# Work function, surface energy and mean nearest-neighbour distance for films that contain copper

The table below lists the work function, surface energy and mean nearest-neighbour distance of 7 films that contain copper, all calculated with PBEsol in the unnamed code.

\begin{tabular}{lrrrrr}
\hline
crystal & crystal structure & film & work function (eV) & surface energy (J/m²) & mean nearest-neighbour distance (Å) \\
\hline
CuAuSn8(100) & C222 & 6.4 Å & 4.12 & 0.5 & 2.63 \\
CuSn(10-10) & NiAs type & 3.6 Å & 4.35 & 0.8 & 2.53 \\
ScInCu(11-20) & P6\_3/mmc & 4.5 Å & 4.21 & 1.4 & 2.72 \\
AlNiCu(110) & I4mm & 6.2 Å & 4.82 & 1.6 & 2.42 \\
Nb2Al3Cu(10-10) & P6\_3/mmc & 8.8 Å & 4.26 & 2.3 & 2.58 \\
Al4Ni5Cu(101) & P4/mmm & 11.3 Å & 4.34 & 2.5 & 2.42 \\
CoNiCu(100) & I4mm & 3.7 Å & 4.53 & 2.5 & 2.33 \\
\hline
\end{tabular}

The largest work function in the table is that of AlNiCu(110), at 4.82 eV. At the other end stands CuAuSn8(100), with 4.12 eV. Crystals with a larger work function mostly have a smaller mean nearest-neighbour distance. Not every pair follows this. Although CuSn(10-10) has a larger work function than Al4Ni5Cu(101) (4.35 eV against 4.34 eV), its mean nearest-neighbour distance is larger (2.53 Å against 2.42 Å).